## The lattice parameter a, shear modulus, elastic constant C33 and transverse speed of sound of crystals of space group R32 that contain nitrogen

The table below lists the lattice parameter a, shear modulus, elastic constant C33 and transverse speed of sound of 6 crystals of space group R32 that contain nitrogen, all calculated at the HSE06 level with the unnamed code.

```
crystal   a (Å)  shear modulus (GPa)  C33 (GPa)  transverse speed of sound (km/s)
VMo2N3   4.8526                  233        872                              5.25
TaNb2N3  5.0789                  259        891                              4.94
Ta2VN3   4.9726                  268        938                              4.61
TaMo2N3  4.9901                  210        798                              4.31
VW2N3    4.8665                  235        859                              4.18
TaW2N3   4.9805                  209        786                              3.61
```

No evident connection between the lattice parameter a and the transverse speed of sound emerges from these values. A similar lattice parameter a does not guarantee a similar transverse speed of sound: Ta2VN3 (4.9726 Å) and TaW2N3 (4.9805 Å) have transverse speeds of sound of 4.61 km/s and 3.61 km/s respectively. A mean lattice parameter a of 4.8972 Å is found for the 3 crystals that contain vanadium, and one of 5.0165 Å for the remaining crystals. No crystal in the table exceeds TaNb2N3 in lattice parameter a (5.0789 Å), and none falls below VMo2N3 (4.8526 Å).